### Calculated substitution energy, distance to the site's neighbours, change in volume per atom and maximum gap near the Fermi level of titanium-doped crystals

Below are the substitution energy, distance to the site's neighbours, change in volume per atom and maximum gap near the Fermi level of 9 titanium-doped crystals, all calculated in VASP 6.6.1 at the PBE level.

| crystal | crystal structure | defect | substitution energy (eV) | mean distance to neighbours (Å) | change in volume (%) | max. gap near the Fermi level (eV) |
|---|---|---|---|---|---|---|
| ZrHf3O8 | P-4m2 | Ti-doped, cell of 48 atoms | 1.4 | 1.89 | -0.636 | 3.35 |
| AlInO3 | R32 | Ti-doped, cell of 40 atoms | 0.6 | 2.04 | 1.731 | 2.29 |
| K2TaNbO6 | R3m | Ti-doped, cell of 40 atoms | 1.5 | 2.03 | -0.620 | 2.11 |
| GaIn3O6 | R3 | Ti-doped, cell of 40 atoms | -3.1 | 2.02 | 1.241 | 1.28 |
| Cs2SnI6 | Fm-3m | Ti-doped, cell of 36 atoms | -2.0 | 2.78 | -1.364 | 0.43 |
| TaNbO5 | Pm | Ti-doped, cell of 28 atoms | 1.2 | 2.00 | -0.594 | 1.82 |
| NbTl3Se4 | I-43m | Ti-doped, cell of 32 atoms | 0.4 | 2.41 | -1.973 | 1.98 |
| YAl2N3 | P-3m1 | Ti-doped, cell of 24 atoms | -1.0 | 2.14 | 0.321 | 0.32 |
| MgTa2O6 | P4_2/mnm | Ti-doped, cell of 36 atoms | 1.9 | 1.99 | -0.573 | 2.70 |

Where the substitution energy is higher, the maximum gap near the Fermi level tends to be larger too. The trend fails for Ti-doped YAl2N3 against Ti-doped GaIn3O6. With the higher substitution energy (-1.0 eV against -3.1 eV), Ti-doped YAl2N3 has the smaller maximum gap near the Fermi level (0.32 eV against 1.28 eV). The defects are neutral, and their energies are for atoms exchanged with the pure elements.